## Calculated maximum atomic spin moments of crystals that contain nickel

The table lists the maximum atomic spin moments of 12 crystals that contain nickel, calculated with LDA in SIESTA. The calculations start from structures that had already been relaxed with PBE. The mean atomic mass is not a calculated result but follows directly from the chemical formula.

```
crystal	structure	mean atomic mass (u)	max. spin moment of an atom (μB)
Fe2CoNi5Pt8	I-42m	127	2.9
HfFeNi	P-4m2	98	1.6
Ni3Pt	C2/m	93	0.7
Fe2Ni6Pd3Pt	Pmm2	82	3.0
FeCoNi	Imm2	58	2.5
FeNi2	Cmmm	58	2.7
FeNi2	I4/mmm	58	2.6
Fe2CoNi	Cm	57	2.5
Mn3CoNi4	Cmmm	57	3.2
Fe3Ni2	C2/m	57	2.6
NiO	R-3m	37	1.2
Cr2NiO3	P-3m1	35	3.1
```

In these crystals, the mean atomic mass and the maximum atomic spin moment do not appear to be related in any clear way. Among the crystals listed, Mn3CoNi4 has the largest maximum atomic spin moment, at 3.2 μB, and Ni3Pt the smallest maximum atomic spin moment, at 0.7 μB.